Each row holds one of 6 crystals of space group P3_121 that contain oxygen, together with its refractive index, minimum optical phonon frequency, lattice parameter a and maximum zone-centre phonon frequency without LO shift. The values come from LDA calculations run in VASP.

```
crystal  long-wavelength refractive index  min. optical phonon at Γ (cm⁻¹)   a (Å)  max. phonon at Γ, no LO shift (cm⁻¹)
SiO2                                  1.6                           128.76  4.8773                                1144.7
GeO2                                  1.8                           123.13  4.8891                                 914.3
SnO2                                  2.1                           106.26  5.0131                                 740.0
BPO4                                  1.7                            88.77  4.4369                                1276.3
GaPO4                                 1.7                            48.85  4.8313                                1166.4
AlPO4                                 1.6                            46.50  4.8920                                1206.8
```

Crystals with a higher maximum zone-centre phonon frequency without LO shift mostly have a smaller lattice parameter a, though not every pair follows this. One exception is AlPO4: its maximum zone-centre phonon frequency without LO shift is higher than that of SiO2 (1206.8 cm⁻¹ against 1144.7 cm⁻¹), yet its lattice parameter a is larger, at 4.8920 Å against 4.8773 Å. The largest lattice parameter a in the table belongs to SnO2, at 5.0131 Å, and the smallest to BPO4, at 4.4369 Å. The lattice parameter a increases steadily down the group: SiO2 4.8773 Å, GeO2 4.8891 Å, SnO2 5.0131 Å. The 3 crystals that contain phosphorus have a mean lattice parameter a of 4.7201 Å. For the others, the mean is 4.9265 Å.